We calculated the effective electron mass, formation energy and lattice parameter a of 8 crystals of space group I-42d with r2SCAN+D3(BJ), using the unnamed code, and collected the results in the table below.

```
crystal     electron mass (mₑ)  formation energy (eV/atom)  a (Å)
CdSnP2                     0.1                       -0.17  5.903
MgHgTe2                    0.1                       -0.59  6.460
AuBS2                      0.2                       -0.20  5.328
BeSnP2                     0.3                       -0.29  5.380
ZnGeP2                     0.4                       -0.28  5.419
Hf2GeN4                    0.5                       -1.25  7.316
Hf2AlPt2Sb                 0.7                       -1.10  6.241
Lu2GeTe                    0.8                       -0.69  6.515
```

The effective electron mass tended to fall as the formation energy rose. The tendency did not hold for ZnGeP2 compared with MgHgTe2: with a higher formation energy (-0.28 eV/atom against -0.59 eV/atom), ZnGeP2 had a larger effective electron mass, 0.4 mₑ against 0.1 mₑ. Lu2GeTe and Hf2GeN4 formed a further exception: the formation energy of Lu2GeTe was higher (-0.69 eV/atom against -1.25 eV/atom), whereas its effective electron mass was larger (0.8 mₑ against 0.5 mₑ).